## Calculated band gap and ionisation energy of films with (001) faces

This table gives the band gap and ionisation energy of 16 films with (001) faces. The values come from HSE06 calculations run in VASP. Before these calculations, all structures were relaxed with PBE.

```
crystal        crystal structure                     film  band gap (eV)  ionisation energy (eV)
AlPO4(001)                  P2_1                    9.0 Å           5.45                   9.081
CsGaS2(001)                 C2/c                   11.0 Å           3.68                   5.936
Mg2ZnO3(001)                   –   9 Å, Mg at the surface           2.75                   5.452
TiO2(001)               P4_2/mnm                    8.9 Å           4.03                   7.398
AgCl(001)              rock salt                   11.2 Å           2.63                   6.620
MgO(001)               rock salt                    8.5 Å           4.90                   6.369
Sc3In2N5(001)                  –  11 Å, In at the surface           1.20                   4.402
CsCl(001)              rock salt                   14.2 Å           5.76                   6.719
SnSe(001)              rock salt                    9.1 Å           0.69                   4.398
SiO2(001)               P4_12_12                   10.7 Å           5.38                   9.340
TiGe2O6(001)                  C2                   11.7 Å           5.85                   9.521
Ge(001)                  diamond         13.0 Å, H-capped           1.41                   4.994
Si(001)                  diamond         12.3 Å, H-capped           1.79                   5.406
Cs2CdF4(001)              I4/mmm                   22.3 Å           5.86                   6.924
RbBH4(001)                 F-43m                   13.9 Å           6.73                   7.504
Si3Ge(001)                  Cmcm          7.8 Å, H-capped           1.91                   5.116
```

Crystals with a higher ionisation energy mostly have a larger band gap as well. This is a tendency, and exceptions occur. SiO2(001) and Cs2CdF4(001) go against this tendency. SiO2(001) has the higher ionisation energy of the two (9.340 eV against 6.924 eV). Yet its band gap is smaller (5.38 eV against 5.86 eV).